## Maximum gap near the Fermi level and distance to the site's neighbours calculated for silver-doped crystals

Using CP2K with PBE, we computed the maximum gap near the Fermi level and distance to the site's neighbours of 6 silver-doped crystals, and the table reports the results.

| crystal | crystal structure | defect | max. gap near the Fermi level (eV) | mean distance to neighbours (Å) |
|---|---|---|---|---|
| Ca2AsCl | P3m1 | Ag-doped, +1.5% biaxial strain in the (0001) plane, cell of 36 atoms | 1.576 | 2.92 |
| PbTe | rock salt | Ag-doped, cell of 32 atoms | 0.495 | 3.16 |
| HfTiO4 | F-43m | Ag-doped, cell of 24 atoms | 3.569 | 2.02 |
| CuP2 | P2_1/c | Ag-doped, cell of 24 atoms | 0.869 | 2.54 |
| SrTiO3 | cubic perovskite | Ag-doped, cell of 40 atoms | 1.846 | 2.84 |
| HfSiO4 | F-43m | Ag-doped, cell of 24 atoms | 2.766 | 1.98 |

The maximum gap near the Fermi level and the distance to the site's neighbours broadly move in opposite directions: a larger maximum gap near the Fermi level usually goes with a smaller distance to the site's neighbours. Ag-doped Ca2AsCl runs against this trend. Its maximum gap near the Fermi level is larger than that of Ag-doped CuP2 (1.576 eV against 0.869 eV), yet its distance to the site's neighbours is larger (2.92 Å against 2.54 Å). The 3 crystals that contain oxygen have a mean maximum gap near the Fermi level of 2.727 eV, the others one of 0.980 eV. The largest maximum gap near the Fermi level in the table belongs to Ag-doped HfTiO4 (3.569 eV), and the smallest to Ag-doped PbTe (0.495 eV).